For this numerical experiment the volume per atom and elastic constant C33 of 7 crystals of space group P-6m2 were calculated with GFN1-xTB, using tblite, and the results are collected in the following table. The mean atomic mass listed for each crystal follows from its formula alone and does not come from the calculations.

```
crystal,volume per atom (Å³),mean atomic mass (u),C33 (GPa)
TaW2MoS8,17.1,75.1,88.8
ZrW3Se8,20.1,106.2,72.3
TaW3S8,17.0,82.4,85.9
Ge3Sn,26.4,84.1,116.8
NbW2MoS8,17.0,67.8,88.2
WMoSe4,19.3,99.3,76.5
Ge3C,18.9,57.5,197.5
```

At the upper end of the elastic constant C33 values stands Ge3C with 197.5 GPa, and at the lower end stands ZrW3Se8 with 72.3 GPa. As a rule, though not without exceptions, the crystals with a higher mean atomic mass are those with a lower elastic constant C33. An exception to the trend appears when Ge3Sn is compared with NbW2MoS8. The mean atomic mass of Ge3Sn, 84.1 u, is higher than that of NbW2MoS8, 67.8 u, and still its elastic constant C33 is higher, 116.8 GPa against 88.2 GPa.